Crystals that contain nitrogen: density of states near the Fermi level and volume per atom

Below are 15 crystals that contain nitrogen with their density of states near the Fermi level and volume per atom. We computed them with LAK, using VASP. Mean atomic masses come from the formulas, not from the calculations.

\begin{tabular}{lrrrr}
\hline
crystal & structure & DOS within 0.2 eV of the Fermi level (states/eV per atom) & mean atomic mass (u) & volume per atom (Å³) \\
\hline
Ti3MoN4 & P-6m2 & 0.6 & 36.9 & 10.1 \\
Ti3NbMoN5 & I4mm & 0.5 & 40.2 & 10.2 \\
W4MoN5 & P-6m2 & 0.5 & 90.1 & 10.4 \\
HfCr2N3 & I4/mmm & 0.2 & 54.1 & 10.4 \\
TaMo3N4 & P-3m1 & 0.4 & 65.6 & 10.5 \\
Nb3Ru2C2N3 & Amm2 & 0.4 & 54.7 & 11.0 \\
Ta4CN3 & Cmmm & 0.3 & 97.2 & 11.1 \\
Nb4CN3 & Cmmm & 0.4 & 53.2 & 11.2 \\
NbCr2WN2 & P4mm & 0.4 & 68.1 & 11.2 \\
Nb5C2N3 & P-6m2 & 0.4 & 53.1 & 11.4 \\
HfNbCr2N2 & P4mm & 0.4 & 67.2 & 11.9 \\
Hf4CN3 & Pm-3m & 0.2 & 96.0 & 12.0 \\
Zr4C3N & R-3m & 0.1 & 51.9 & 13.1 \\
Al3SbPN & P3m1 & 0.2 & 41.3 & 19.8 \\
Ga2SbN & P3m1 & 0.2 & 68.8 & 20.3 \\
\hline
\end{tabular}

The volume per atom and the density of states near the Fermi level mostly run against each other: a larger volume per atom usually means a lower density of states near the Fermi level. Not all crystals follow this. Nb5C2N3 has a larger volume per atom than HfCr2N3, 11.4 Å³ against 10.4 Å³. Its density of states near the Fermi level, 0.4 states/eV per atom, is still higher than the 0.2 states/eV per atom of HfCr2N3. Ti3NbMoN5 and HfCr2N3 match closely in volume per atom, at 10.2 Å³ and 10.4 Å³. In density of states near the Fermi level they differ clearly, at 0.5 states/eV per atom and 0.2 states/eV per atom.